# Results for crystals of space group Cm that contain phosphorus: formation energy and longitudinal speed of sound

The table below lists formation energy and longitudinal speed of sound for 12 crystals of space group Cm that contain phosphorus, all calculated with PET-OMat-S+D3(BJ) in UPET 0.3.1.

```
crystal       formation energy (eV/atom)  longitudinal speed of sound (km/s)
B2PN                               -0.44                              10.552
Al4B3P7                            -0.35                               8.779
Al2AsP                             -0.49                               6.678
AlGa4AsP4                          -0.41                               5.942
In4B3P7                            -0.04                               5.875
Ga5InP6                            -0.35                               5.671
Ga2AsP                             -0.34                               5.302
Al2In3SbP4                         -0.25                               4.960
AlIn4AsP4                          -0.25                               4.884
AlGaIn4As3P3                       -0.23                               4.654
In2AsP                             -0.17                               4.319
In5As4P                            -0.17                               4.106
```

Looking at the formation energy, In4B3P7 sits at the top with -0.04 eV/atom, while Al2AsP is at the bottom with -0.49 eV/atom. The formation energy and the longitudinal speed of sound tend to move in opposite directions: where the formation energy is higher, the longitudinal speed of sound is mostly lower.

Look at In4B3P7 and AlIn4AsP4 to see that the rule is not strict: In4B3P7 has a higher formation energy (-0.04 eV/atom against -0.25 eV/atom), but a higher longitudinal speed of sound (5.875 km/s against 4.884 km/s). The 7 crystals that contain indium have a mean formation energy of -0.21 eV/atom, and the others one of -0.41 eV/atom. In the series Al2AsP -0.49 eV/atom, Ga2AsP -0.34 eV/atom, In2AsP -0.17 eV/atom, only one element changes, moving down its group, and the formation energy rises at every step.